For this report I calculated the gap between filled and empty levels, outward shift of the neighbours and maximum shift of a host atom of 8 point defects in crystals that contain sulfur with PBE, using VASP 6.6.1, and the results are collected in the table.

| crystal | crystal structure | defect | gap between filled and empty levels (eV) | mean outward shift of neighbours (Å) | max. shift of a host atom (Å) |
|---|---|---|---|---|---|
| KScTeS | R3m | K vacancy, cell of 27 atoms | 0.00 | 0.006 | 0.12 |
| Mg4TeSeS2 | P3m1 | Se-on-Te antisite, cell of 32 atoms | 1.51 | -0.146 | 0.17 |
| ZnS | R3m | S vacancy (site 4 of 5), cell of 29 atoms | 2.01 | -0.246 | 0.49 |
| Sn4SeS7 | R3m | Se-on-Sn antisite (next to 6 S), cell of 24 atoms | 0.97 | -0.034 | 0.04 |
| WTeS | – | S-on-Te antisite, sheet, cell of 36 atoms | 1.16 | -0.021 | 0.12 |
| Si2TeS3 | C2 | S vacancy (site 1 of 2), cell of 35 atoms | 1.94 | -0.374 | 0.59 |
| Mo3Se2S4 | – | S-on-Se antisite, sheet, cell of 36 atoms | 1.58 | -0.005 | 0.05 |
| Zn5CdSe2S4 | P3m1 | Cd-on-S antisite (site 4 of 4), cell of 36 atoms | 0.00 | 0.263 | 0.43 |

I found the largest outward shift of the neighbours for the Cd-on-S antisite in Zn5CdSe2S4, at 0.263 Å, while the smallest belongs to the S vacancy in Si2TeS3, at -0.374 Å. There is a rough trend in the table. The crystals with a larger outward shift of the neighbours usually have a smaller gap between filled and empty levels. For the S-on-Se antisite in Mo3Se2S4 and the Se-on-Sn antisite in Sn4SeS7, the relation is reversed. The outward shift of the neighbours of the S-on-Se antisite in Mo3Se2S4 is larger (-0.005 Å against -0.034 Å), but its gap between filled and empty levels is larger (1.58 eV against 0.97 eV).